# Exercise on nitrogen vacancies: maximum gap near the Fermi level and maximum shift of a host atom

The table below lists the maximum gap near the Fermi level and maximum shift of a host atom of 10 nitrogen vacancies, all calculated with PBEsol in the unnamed plane-wave code.

| crystal | crystal structure | defect | max. gap near the Fermi level (eV) | max. shift of a host atom (Å) |
|---|---|---|---|---|
| Sc3InN4 | I4/mmm | N vacancy (next to 1 In and 5 Sc), cell of 39 atoms | 0.436 | 0.33 |
| Al2GaN3 | Cmc2_1 | N vacancy (site 3 of 3), cell of 47 atoms | 2.498 | 0.11 |
| Sc3Al2InN6 | P3m1 | N vacancy (site 4 of 6), cell of 47 atoms | 0.370 | 0.07 |
| ScAlN2 | Pna2_1 | N vacancy (site 1 of 2), cell of 31 atoms | 1.542 | 0.07 |
| HfSi4GeN8 | Pm | N vacancy (site 8 of 8), cell of 41 atoms | 1.515 | 0.18 |
| Al3GaIn2N6 | Cm | N vacancy (next to 3 Al and 1 In), cell of 35 atoms | 1.986 | 0.29 |
| NaScNCl | R3m | N vacancy, cell of 51 atoms | 1.685 | 0.13 |
| Ta3NbN4O4 | Cm | N vacancy (next to 2 Ta), cell of 35 atoms | 1.428 | 0.32 |
| AlGa2N3 | P6_3mc | N vacancy (next to 4 Ga), cell of 47 atoms | 1.847 | 0.08 |
| ScAl3Ga2N6 | Cm | N vacancy (site 2 of 6), cell of 35 atoms | 2.040 | 0.15 |

The maximum gap near the Fermi level is largest for the N vacancy in Al2GaN3, at 2.498 eV, and smallest for the N vacancy in Sc3Al2InN6, at 0.370 eV. We looked for a link between the maximum shift of a host atom and the maximum gap near the Fermi level in this table and found none that is clear. Averaged over the 4 crystals that contain gallium, the maximum gap near the Fermi level is 2.093 eV. For the remaining crystals the average is 1.163 eV.